Listed here are 16 crystals of space group C222_1 with their formation energy and band gap, all calculated with PBEsol using VASP.

```
crystal      formation energy (eV/atom)  band gap (eV)
Lu3TaO7                          -3.448           3.26
Na2ZnSiO4                        -2.194           3.16
GeSnF4                           -2.169           3.44
Na2CdSiO4                        -2.069           2.45
Na2HgSiO4                        -1.858           1.63
GeO2                             -1.670           3.44
LaSb3O9                          -1.579           1.63
LaN3O9                           -0.771           0.73
LaGaSb2                          -0.722           0.00
Mg2CdHg2Te5                      -0.452           0.60
Al2BP3                           -0.389           0.87
BaCaSi4                          -0.380           0.00
RbLaSi4                          -0.207           0.00
Hg3Te2Se                         -0.159           0.00
Si2Ge3Sn                          0.042           0.37
Si3GeC2                           0.144           0.22
```

The series Na2ZnSiO4 3.16 eV, Na2CdSiO4 2.45 eV, Na2HgSiO4 1.63 eV, in which one element moves down its group, shows a band gap that falls at every step. There is a general tendency for a higher formation energy to be accompanied by a smaller band gap. Si2Ge3Sn is an exception: its formation energy is higher than that of LaGaSb2 (0.042 eV/atom against -0.722 eV/atom), yet its band gap is larger (0.37 eV against 0.00 eV).